# Computed formation energy and volume per atom of crystals that contain lead

The table lists 10 crystals that contain lead. For each, it gives the formation energy and volume per atom. The values were calculated with PBE in VASP 6.6.1.

```
crystal            formation energy (eV/atom)  volume per atom (Å³)
GeSnPbC (P3m1)                           0.73                 23.26
Ge5Pb3 (Cm)                              0.24                 30.76
Mn2Ga7Pb3 (C2/c)                         0.07                 20.50
PtRhPb4 (I422)                          -0.10                 23.72
PrMnPb (Pnma)                           -0.14                 25.72
Li2GaPb (P4/mmm)                        -0.24                 19.45
LaZrGa2Pb2 (Amm2)                       -0.32                 25.84
SnPbPCl (P2/m)                          -0.41                 27.65
ZnPb2S3 (P-3m1)                         -0.46                 23.32
CaWPb2O6 (I4/m)                         -1.99                 14.51
```

The formation energy was highest for GeSnPbC (0.73 eV/atom) and lowest for CaWPb2O6 (-1.99 eV/atom). Knowing the volume per atom did not help to predict the formation energy here. The two were not clearly related. By volume per atom, GeSnPbC and ZnPb2S3 were almost twins, with 23.26 Å³ and 23.32 Å³. By formation energy they were not, with 0.73 eV/atom and -0.46 eV/atom. Measured volumes are usually slightly smaller than those from PBE. Densities from PBE are accordingly slightly low.